Table of films that contain antimony: surface energy and mean nearest-neighbour distance

Below, the surface energy and mean nearest-neighbour distance of 13 films that contain antimony are shown. These values were obtained from PBEsol calculations in VASP 6.6.1.

```json
[
  {"crystal": "InPd2Sb(100)", "crystal structure": "Pmn2_1", "film": "3.9 Å", "surface energy (J/m²)": 1.01, "mean nearest-neighbour distance (Å)": 2.63},
  {"crystal": "La2Sb(100)", "crystal structure": "I4/mmm", "film": "9.1 Å", "surface energy (J/m²)": 0.91, "mean nearest-neighbour distance (Å)": 3.22},
  {"crystal": "MgCuSb(110)", "crystal structure": "half-Heusler", "film": "8.7 Å", "surface energy (J/m²)": 0.85, "mean nearest-neighbour distance (Å)": 2.61},
  {"crystal": "Mg4AlSb(11-20)", "crystal structure": "R-3m", "film": "4.7 Å", "surface energy (J/m²)": 0.60, "mean nearest-neighbour distance (Å)": 2.76},
  {"crystal": "Ga3Sb2P(11-20)", "crystal structure": "P3m1", "film": "6.3 Å", "surface energy (J/m²)": 0.58, "mean nearest-neighbour distance (Å)": 2.50},
  {"crystal": "AlSb(11-20)", "crystal structure": "wurtzite", "film": "13.1 Å", "surface energy (J/m²)": 0.57, "mean nearest-neighbour distance (Å)": 2.65},
  {"crystal": "SrZn2SbAs(11-20)", "crystal structure": "P3m1", "film": "6.5 Å", "surface energy (J/m²)": 0.56, "mean nearest-neighbour distance (Å)": 2.64},
  {"crystal": "In3SbP2(100)", "crystal structure": "I-4m2", "film": "10.8 Å", "surface energy (J/m²)": 0.55, "mean nearest-neighbour distance (Å)": 2.58},
  {"crystal": "SrCd2SbP(11-20)", "crystal structure": "P3m1", "film": "4.5 Å", "surface energy (J/m²)": 0.55, "mean nearest-neighbour distance (Å)": 2.72},
  {"crystal": "Al2In3Sb4As(11-20)", "crystal structure": "R3m", "film": "6.7 Å", "surface energy (J/m²)": 0.49, "mean nearest-neighbour distance (Å)": 2.68},
  {"crystal": "CaAlCuSb2(11-20)", "crystal structure": "P3m1", "film": "4.4 Å", "surface energy (J/m²)": 0.49, "mean nearest-neighbour distance (Å)": 2.66},
  {"crystal": "GaIn2Sb2As(010)", "crystal structure": "Imm2", "film": "19.9 Å", "surface energy (J/m²)": 0.47, "mean nearest-neighbour distance (Å)": 2.62},
  {"crystal": "Bi3SbTe4Se2(010)", "crystal structure": "Cm", "film": "4.3 Å", "surface energy (J/m²)": 0.31, "mean nearest-neighbour distance (Å)": 2.73}
]
```

Between mean nearest-neighbour distance and surface energy, no clear connection appears in this table. At the top of the range in surface energy stands InPd2Sb(100), with 1.01 J/m². At the bottom stands Bi3SbTe4Se2(010), with 0.31 J/m².